For 11 crystals of three elements, the band gaps were calculated with revTPSS, using VASP. The results are gathered in the table below. These calculations start from structures that had been relaxed with PBE, not with the method used for the values themselves. Unlike the other columns, the mean atomic mass does not come from the calculations but from the formula of each crystal.

```
crystal    structure  band gap (eV)  mean atomic mass (u)
LiCoO2        P6_3mc           1.32                  24.5
Al3InN4         C2/m           3.08                  31.5
WSiO5           I4mm           1.68                  41.7
NbGaC2        P6_3mc           0.37                  46.7
MgCd2O3         P3m1           0.23                  49.5
CdCoO2        P4/mmm           0.00                  50.8
LuCoC2          Amm2           0.00                  64.5
HfTaSi4         F222           0.00                  78.6
LiInTe2        I-42d           1.59                  94.2
Mn2Co3Pt3      P-4m2           0.00                 109.0
Mn4Bi3As       P-6m2           0.00                 115.2
```

There is a tendency in the table for the mean atomic mass to be lower where the band gap is larger. LiInTe2 and MgCd2O3 are one example that goes against this tendency. LiInTe2 has the larger band gap (1.59 eV against 0.23 eV), but its mean atomic mass is higher: 94.2 u against 49.5 u.